### Computed formation energy, mean nearest-neighbour distance, effective electron mass and minimum direct gap for a set of crystals that contain boron

Listed below are the formation energy, mean nearest-neighbour distance, effective electron mass and minimum direct gap of 9 crystals that contain boron, as obtained from calculations at the PBEsol level with VASP 6.6.1.

| crystal | structure | formation energy (eV/atom) | mean nearest-neighbour distance (Å) | electron mass (mₑ) | minimum direct gap (eV) |
|---|---|---|---|---|---|
| Cd2B2O5 | P-1 | -1.90 | 1.5583 | 0.425 | 2.552 |
| GaBSO2 | Ima2 | -1.57 | 1.6682 | 0.360 | 2.217 |
| AlInBN3 | Cm | -0.69 | 1.7339 | 0.315 | 1.741 |
| ScGaBN3 | P-3m1 | -0.37 | 1.8211 | 0.952 | 0.733 |
| Ga2B3AsN4 | Imm2 | -0.35 | 1.7808 | 0.394 | 0.317 |
| GaInB2N4 | Amm2 | -0.35 | 1.7244 | 0.271 | 1.806 |
| AlGa2BP4 | Cm | -0.31 | 2.1658 | 0.413 | 1.005 |
| GaB4P5 | Cm | -0.31 | 1.9971 | 0.301 | 0.505 |
| B2Se3 | P3_121 | 0.07 | 1.9460 | 1.265 | 1.563 |

The largest effective electron mass in the table belongs to B2Se3, with 1.265 mₑ. At the other end of the range lies GaInB2N4, with 0.271 mₑ. For the crystals listed, effective electron mass and mean nearest-neighbour distance appear to be unrelated, at least in any clear way.